# Values of electron affinity and ionisation energy for films with (001) faces

In the following table, 7 films with (001) faces are compared by their electron affinity and ionisation energy, as calculated with optB88-vdW in CP2K 2026.2.

```
crystal	crystal structure	film	electron affinity (eV)	ionisation energy (eV)
ZnWO4(001)	P2/c	9.9 Å	4.85	8.1
Ge5S2O8(001)	–	9 Å, S at the surface	5.59	7.0
Ge5Se2O8(001)	–	9 Å, Se at the surface	5.33	6.5
CsI3(001)	Pnma	10.1 Å	4.56	6.1
TlBr(001)	rock salt	10.2 Å	3.10	5.7
ZrTiO4(001)	P2_12_12	11.4 Å	2.36	4.8
PbSe(001)	rock salt	6.2 Å	3.29	4.7
```

There is a general tendency for the ionisation energy to be higher when the electron affinity is larger. The tendency does not hold for Ge5S2O8(001) and ZnWO4(001): Ge5S2O8(001) has the larger electron affinity of the two, 5.59 eV against 4.85 eV, but its ionisation energy, 7.0 eV, is lower than that of ZnWO4(001), 8.1 eV. Among these crystals, Ge5S2O8(001) shows the largest electron affinity (5.59 eV), while ZrTiO4(001) shows the smallest (2.36 eV).